I ran r2SCAN calculations in VASP for 18 point defects in crystals that contain molybdenum, and the table collects the resulting density of states near the Fermi level, defect formation energy and outward shift of the neighbours.

| crystal | crystal structure | defect | DOS within 0.4 eV of the Fermi level (states/eV per atom) | defect formation energy (eV) | mean outward shift of neighbours (Å) |
|---|---|---|---|---|---|
| TiMo3CN3 | P3m1 | Ti-on-Mo antisite (site 3 of 3), cell of 32 atoms | 0.3 | -1.966 | -0.007 |
| TaMoS4 | – | Ta-on-Mo antisite, sheet, cell of 36 atoms | 0.4 | -0.736 | 0.030 |
| Mo2AlN | P6_3/mmc | Al-on-Mo antisite, cell of 32 atoms | 0.5 | -0.595 | 0.008 |
| TaMo | R-3m | Mo-on-Ta antisite (next to 2 Mo and 6 Ta), cell of 32 atoms | 0.7 | -0.224 | -0.028 |
| WMo7N8 | Cm | Mo vacancy (site 5 of 5), cell of 31 atoms | 0.4 | 0.885 | 0.000 |
| HfMo2 | cubic Laves | Mo-on-Hf antisite, cell of 24 atoms | 0.6 | 1.143 | -0.013 |
| TiAl6Mo | C2/m | Mo-on-Al antisite (next to 8 Al, 2 Mo and 2 Ti), cell of 24 atoms | 0.4 | 1.460 | -0.002 |
| TaMoCN | P3m1 | C-on-N antisite (next to 6 Ta), cell of 32 atoms | 0.3 | 1.892 | -0.004 |
| MoB2 | R-3m | B vacancy (site 1 of 2), cell of 23 atoms | 0.3 | 2.112 | 0.099 |
| W2MoSi3Ge3 | Cm | Si vacancy (next to 3 Ge, 2 Mo, 2 Si and 3 W), cell of 26 atoms | 0.3 | 2.249 | -0.020 |
| TaWMo2P4 | Amm2 | Mo vacancy (site 2 of 2), cell of 23 atoms | 0.3 | 2.276 | -0.036 |
| MoAs | P6_3/mmc | As vacancy, cell of 31 atoms | 0.5 | 2.489 | 0.039 |
| Nb7MoN8 | Pmm2 | Nb vacancy (site 5 of 5), cell of 31 atoms | 0.3 | 2.500 | 0.044 |
| NbMo | Cmm2 | Nb vacancy (site 1 of 3), cell of 23 atoms | 0.8 | 3.429 | -0.022 |
| ZrMo2 | cubic Laves | Mo vacancy, cell of 23 atoms | 0.8 | 3.637 | -0.101 |
| W7Mo | P-4m2 | Mo vacancy, cell of 31 atoms | 0.5 | 3.849 | -0.032 |
| TiMoN2 | Pmm2 | N vacancy (next to 4 Mo and 2 Ti), cell of 31 atoms | 0.3 | 4.073 | 0.016 |
| NbMoC2 | P-3m1 | Nb vacancy, cell of 35 atoms | 0.6 | 4.540 | 0.110 |

The defect formation energies range from -1.966 eV for the Ti-on-Mo antisite in TiMo3CN3 up to 4.540 eV for the Nb vacancy in NbMoC2. Here the defect formation energy and the density of states near the Fermi level appear to go their own ways. Splitting the table in two, I get a mean defect formation energy of 3.490 eV for the 3 crystals that contain niobium and of 1.503 eV for the rest. The defects carry no charge, and their energies refer to atoms exchanged with the pure elements.